The data cover 17 crystals that contain nickel. Their maximum atomic spin moments were computed in VASP 6.6.1 at the rSCAN level. The structures used here come from an earlier relaxation with PBEsol. Unlike the other columns, the mean atomic mass is fixed by the formula.

| crystal | max. spin moment of an atom (μB) | mean atomic mass (u) |
|---|---|---|
| NiAg (P4/mmm) | 0.369 | 83.28 |
| NiCu (C2) | 0.431 | 61.12 |
| NiCu (Pmmn) | 0.432 | 61.12 |
| InCoNi (P3m1) | 1.459 | 77.48 |
| Co4NiRu3 (Amm2) | 1.819 | 74.70 |
| Co2NiPd (P2_1/m) | 1.939 | 70.74 |
| Fe3Ni2 (Fmmm) | 2.756 | 56.98 |
| Fe4CoNi (Pm) | 2.783 | 56.83 |
| FeNi (P4/mmm) | 2.855 | 57.27 |
| Fe3Ni (P4/mmm) | 2.901 | 56.56 |
| MnNiP (P-62m) | 2.939 | 48.20 |
| Fe7CoNi5Pd (P4mm) | 2.962 | 60.70 |
| Fe6Co5Ni (Pmmm) | 2.981 | 57.37 |
| MnNiAs2O6 (R3m) | 3.015 | 35.95 |
| Fe3Ni2Pt (Pmma) | 3.056 | 80.00 |
| V2FeCoNi6Pd6 (I-42m) | 3.346 | 75.46 |
| Mn3Ni2Pt (Pmma) | 3.882 | 79.55 |

- The maximum atomic spin moment and the mean atomic mass show no clear relation in this table.
- Mn3Ni2Pt has the largest maximum atomic spin moment, with 3.882 μB. NiAg has the smallest, with 0.369 μB.
- Split the table by whether the crystals contain iron. The 8 that do have a mean maximum atomic spin moment of 2.955 μB. The others average 1.809 μB.
- Fe6Co5Ni and MnNiAs2O6 have nearly the same maximum atomic spin moment, at 2.981 μB and 3.015 μB. Their values of the mean atomic mass differ clearly, at 57.37 u and 35.95 u.